Calculations with r2SCAN in VASP gave the formation energy and band gap of 14 crystals that contain scandium, which the table reports.

| crystal | structure | formation energy (eV/atom) | band gap (eV) |
|---|---|---|---|
| ScGaO3 | R3m | -2.6914 | 2.654 |
| YScIn2N4 | I-4m2 | -0.9903 | 1.567 |
| ScAlBN3 | P-3m1 | -0.7583 | 1.360 |
| Sc2GeS4 | Cccm | -1.5217 | 1.123 |
| YSc7In4N12 | I4mm | -1.3950 | 0.773 |
| ScNiSb | half-Heusler | -0.9941 | 0.336 |
| MgScGe | P6_3/mmc | -0.5200 | 0.000 |
| Sc5ZrVTe2 | Amm2 | -0.6252 | 0.000 |
| KScNb2O6 | Amm2 | -2.8218 | 0.000 |
| NaSc2AgTe4 | P4/mmm | -1.0059 | 0.000 |
| Cs2ScAuI6 | P4/mmm | -1.3903 | 0.000 |
| ScAs | NiAs type | -1.5292 | 0.000 |
| Sc2Ir | I4/mcm | -0.8574 | 0.000 |
| ScPt | CsCl type | -1.3177 | 0.000 |

MgScGe shows the highest formation energy in the table, -0.5200 eV/atom. The lowest formation energy, -2.8218 eV/atom, belongs to KScNb2O6. The band gap and the formation energy appear unrelated in these data.